# Minimum direct gap and mean nearest-neighbour distance of crystals of two elements

For 10 crystals of two elements, the minimum direct gap and mean nearest-neighbour distance were calculated with vdW-DF-C09, using SIESTA 5.4.2, and are listed in the table.

```
crystal  structure  minimum direct gap (eV)  mean nearest-neighbour distance (Å)
CaCl2         Pnnm                    5.327                               2.7206
BN       NiAs type                    5.099                               1.7581
MgCl2         Pnnm                    4.861                               2.4985
Si3N4         P31c                    4.547                               1.7432
Si3N4       P6_3/m                    4.282                               1.7465
HfO2        P2_1/c                    4.080                               2.0725
AgCl     rock salt                    3.249                               2.7359
PtO2     CdI2 type                    1.859                               2.0406
AuBr      P4_2/ncm                    1.392                               2.5170
SnO2        rutile                    0.241                               2.0895
```

The largest mean nearest-neighbour distance in the table belongs to AgCl, at 2.7359 Å, and the smallest to Si3N4 (P31c), at 1.7432 Å. The minimum direct gap does not follow the mean nearest-neighbour distance in any clear way across this set.